Table of volume per atom, minimum direct gap and minimum optical phonon frequency for crystals that contain arsenic

The values below were calculated, not measured. They cover volume per atom, minimum direct gap and minimum optical phonon frequency for 12 crystals that contain arsenic and were obtained with PBEsol in VASP 6.6.1.

<table>
<tr><th>crystal</th><th>structure</th><th>volume per atom (Å³)</th><th>minimum direct gap (eV)</th><th>min. optical phonon at Γ (cm⁻¹)</th></tr>
<tr><td>B3AsN2</td><td>I-4m2</td><td>8.1</td><td>0.83</td><td>255.57</td></tr>
<tr><td>B3AsP2</td><td>Imm2</td><td>12.2</td><td>1.69</td><td>217.46</td></tr>
<tr><td>B2AsP</td><td>P3m1</td><td>12.6</td><td>2.38</td><td>169.30</td></tr>
<tr><td>FeAsCl</td><td>Pmn2_1</td><td>15.7</td><td>0.42</td><td>121.98</td></tr>
<tr><td>YAsO3</td><td>R3m</td><td>17.2</td><td>4.40</td><td>128.89</td></tr>
<tr><td>KAs4BrO6</td><td>P6/mmm</td><td>18.0</td><td>3.18</td><td>26.32</td></tr>
<tr><td>GaAl3As4</td><td>I-42m</td><td>22.9</td><td>1.36</td><td>86.40</td></tr>
<tr><td>Al3InAs4</td><td>R3m</td><td>24.2</td><td>0.92</td><td>41.11</td></tr>
<tr><td>Al4GaSb2As3</td><td>I-4m2</td><td>25.2</td><td>0.64</td><td>48.01</td></tr>
<tr><td>In6AsP5</td><td>P3m1</td><td>25.8</td><td>0.26</td><td>33.69</td></tr>
<tr><td>Al3Ga2Sb4As</td><td>R3m</td><td>27.7</td><td>0.24</td><td>32.37</td></tr>
<tr><td>BaCa2AsP</td><td>P4mm</td><td>35.3</td><td>1.81</td><td>37.20</td></tr>
</table>

Of the crystals listed, BaCa2AsP had the largest volume per atom, 35.3 Å³, and B3AsN2 the smallest volume per atom, 8.1 Å³. Where the volume per atom was larger, the minimum optical phonon frequency was mostly lower. The comparison of Al4GaSb2As3 with KAs4BrO6 ran the other way. With 25.2 Å³ against 18.0 Å³, Al4GaSb2As3 had the larger volume per atom, yet its minimum optical phonon frequency of 48.01 cm⁻¹ was higher than the 26.32 cm⁻¹ of KAs4BrO6. Of the crystals listed, 3 contain boron. Their mean volume per atom was 11.0 Å³, that of the others 23.6 Å³.